**Calculated minimum direct gaps for crystals of space group Cmcm**

This brief covers 11 crystals of space group Cmcm. Their minimum direct gaps were calculated with rSCAN, run in VASP. The crystal structures had been relaxed beforehand with PBEsol. Unlike the other columns, the mean atomic mass comes from the formula alone.

| crystal | mean atomic mass (u) | minimum direct gap (eV) |
|---|---|---|
| AgAuS | 112.3 | 0.46 |
| CuAgS | 67.8 | 0.53 |
| Sb3N5 | 54.4 | 0.76 |
| CsCuO | 70.8 | 1.36 |
| CsAuO | 115.3 | 1.81 |
| CsAu2Br3 | 127.8 | 1.82 |
| CsLiO | 51.9 | 1.95 |
| La3ReO8 | 60.9 | 2.03 |
| CsCu2Br3 | 83.3 | 2.25 |
| LiAgS | 49.0 | 2.56 |
| CsAg2Br3 | 98.1 | 2.63 |

The data show no evident relation between the mean atomic mass and the minimum direct gap. Of all the entries, CsAg2Br3 has the largest minimum direct gap, at 2.63 eV. The smallest minimum direct gap, 0.46 eV, is found for AgAuS. The minimum direct gap shows no steady trend down the group: CsCu2Br3 2.25 eV, CsAg2Br3 2.63 eV, CsAu2Br3 1.82 eV. Averaged over the 3 crystals that contain bromine, the minimum direct gap is 2.23 eV. The remaining crystals average 1.43 eV.